For 11 crystals of space group R3, the elastic constant C44, volume per atom and Young's modulus were calculated with SevenNet-0 using SevenNet, and the results are gathered in the following table. The mean atomic mass requires no calculation, since it is fixed by the chemical formula alone.

| crystal | C44 (GPa) | volume per atom (Å³) | Young's modulus (GPa) | mean atomic mass (u) |
|---|---|---|---|---|
| TaWMoN3 | 63.28 | 10.68 | 255.82 | 84 |
| AlGaO3 | 72.66 | 9.79 | 243.88 | 29 |
| LuAl2GaO6 | 77.04 | 10.19 | 217.52 | 39 |
| LaYSc2O6 | 40.01 | 14.87 | 141.72 | 41 |
| Li4TaNb2BiO12 | 58.38 | 11.27 | 141.41 | 40 |
| Ti2RuBiO6 | 36.14 | 11.67 | 87.54 | 50 |
| Hf2FeNiO6 | 22.01 | 11.86 | 79.97 | 57 |
| FeRuBi2O6 | 30.63 | 13.16 | 73.47 | 67 |
| MgZn5S6 | 24.80 | 20.73 | 73.44 | 45 |
| In6AsP5 | 25.87 | 26.73 | 69.63 | 77 |
| MgZn5Te6 | 13.02 | 30.37 | 38.60 | 93 |

The elastic constant C44 and the Young's modulus broadly move together in this set, so that crystals with a higher elastic constant C44 mostly show a higher Young's modulus as well. The comparison between LuAl2GaO6 and TaWMoN3 does not fit this picture. The elastic constant C44 of LuAl2GaO6 is 77.04 GPa, higher than the 63.28 GPa of TaWMoN3, but the Young's modulus of LuAl2GaO6 is lower, at 217.52 GPa compared with 255.82 GPa. Within this set, LuAl2GaO6 has the highest elastic constant C44, at 77.04 GPa, whereas MgZn5Te6 has the lowest elastic constant C44, at 13.02 GPa.